### Results for hydrogen interstitials: defect formation energy and maximum shift of a host atom

We calculate the defect formation energy and maximum shift of a host atom of 10 hydrogen interstitials with PET-OMat-S, using UPET, and collect the results in the table below.

```
crystal	crystal structure	defect	defect formation energy (eV)	max. shift of a host atom (Å)
Al6PN5	P3m1	H interstitial, cell of 37 atoms	1.06	0.2
Si2Ge	Imm2	H interstitial, cell of 31 atoms	1.27	0.5
Hg4Pt	Im-3m	H interstitial, cell of 26 atoms	0.68	0.3
Na5BrCl4	R-3m	H interstitial, cell of 31 atoms	2.39	0.2
Mg	hcp	H interstitial, cell of 37 atoms	0.19	0.1
Zr4WC5	R-3m	H interstitial, cell of 31 atoms	0.70	0.2
Ga3AlN4	Cm	H interstitial, cell of 33 atoms	1.79	0.6
K2NaCl3	P-3m1	H interstitial, cell of 25 atoms	2.32	0.1
MgZnO2	P3m1	H interstitial, −1.5% biaxial strain in the (0001) plane, cell of 37 atoms	1.39	0.4
GeO2	P4_2/mnm	H interstitial, cell of 25 atoms	0.90	0.2
```

We find no clear connection between the defect formation energy and the maximum shift of a host atom here. The H interstitial in Na5BrCl4 has the highest defect formation energy in the table (2.39 eV), and the H interstitial in Mg has the lowest defect formation energy (0.19 eV).